Table of density and volume per atom for a set of crystals that contain chlorine

The table below lists the density and volume per atom of 13 crystals that contain chlorine, all calculated with PBE in VASP.

```
crystal                     density (g/cm³)  volume per atom (Å³)
MnCl (CsCl type)                        4.5                  16.6
AgBiSCl2 (Cmcm)                         5.6                  24.8
In4Cl (Pm-3m)                           4.4                  37.3
Pd2Cl (I4/mmm)                          7.5                  18.4
WCl (P3m1)                              8.4                  21.7
W2Cl (cubic Laves)                     11.9                  18.8
H3ClO (R3m)                             1.3                  14.2
KCl (P4_2/mmc)                          1.4                  42.7
Ti2Cl (P-3m1)                           3.7                  19.4
InPtCl3 (cubic perovskite)              5.6                  24.7
WH3Cl4 (P-6m2)                          3.6                  18.7
RbLa2Cl2 (I4/mmm)                       3.6                  40.4
CaClF (P4/nmm)                          3.0                  17.7
```

There is no clear link between the volume per atom and the density in these results. We compute density as mean atomic mass over volume per atom. Taking mass in u and volume in Å³, the ratio times 1.6605 gives g/cm³. The volume per atom spans from 14.2 Å³ for H3ClO up to 42.7 Å³ for KCl.